Here 8 crystals that contain ruthenium are set out with their density, net spin moment per atom and mean nearest-neighbour distance. None of these figures is measured: each was computed with PBEsol in VASP 6.6.1.

```
crystal,density (g/cm³),net moment per atom (μB),mean nearest-neighbour distance (Å)
CoIr2Ru3 (C2/m),15.788,0.079,2.5971
ZrRuPb2O6 (P4/mmm),8.857,0.127,2.1580
HfRuSn2O6 (I4/m),8.092,0.196,2.0974
HfRuPb2O6 (C2/m),10.202,0.200,2.1094
Sr3Ru2O7 (I4/mmm),6.199,0.288,2.1074
V2FeRu (P4/mmm),8.708,0.309,2.4981
BaRu2PbO6 (I-42m),8.580,0.327,2.1200
Co4PdPt2Ru (P2/m),13.596,1.024,2.5816
```

As a general tendency, where the mean nearest-neighbour distance is larger, the density is higher too. Compare V2FeRu with HfRuPb2O6: V2FeRu has the larger mean nearest-neighbour distance, 2.4981 Å as against 2.1094 Å, and yet its density (8.708 g/cm³) is lower than that of HfRuPb2O6 (10.202 g/cm³). Of the crystals listed, 5 contain oxygen. Their mean density is 8.386 g/cm³, against 12.697 g/cm³ for the others. At one end of the range of densities stands CoIr2Ru3, with 15.788 g/cm³. At the other end is Sr3Ru2O7, with 6.199 g/cm³.